### Table of Young's modulus and lattice parameter b for crystals of space group Pbam

The following table gathers 7 crystals of space group Pbam, together with their Young's modulus and lattice parameter b as calculated at the PBE level in the unnamed code.

| crystal | Young's modulus (GPa) | b (Å) |
|---|---|---|
| Mg2SnO4 | 192.70 | 9.9387 |
| Ca2SnO4 | 158.92 | 9.8255 |
| Ca2PbO4 | 132.86 | 9.9210 |
| TiCd2O4 | 121.20 | 10.1875 |
| HfCd2O4 | 110.48 | 10.4865 |
| Ta2O5 | 51.02 | 12.0436 |
| Nb2O5 | 46.10 | 12.1338 |

If you plot the lattice parameter b against the Young's modulus, most points follow a falling trend, so a higher Young's modulus usually means a smaller lattice parameter b. You can see an exception in Mg2SnO4 and Ca2SnO4: Mg2SnO4 has the higher Young's modulus of the two, 192.70 GPa compared with 158.92 GPa, and still its lattice parameter b (9.9387 Å) is larger than that of Ca2SnO4 (9.8255 Å). As for the Young's modulus, the two ends of the range are marked by Mg2SnO4 with 192.70 GPa and by Nb2O5 with 46.10 GPa.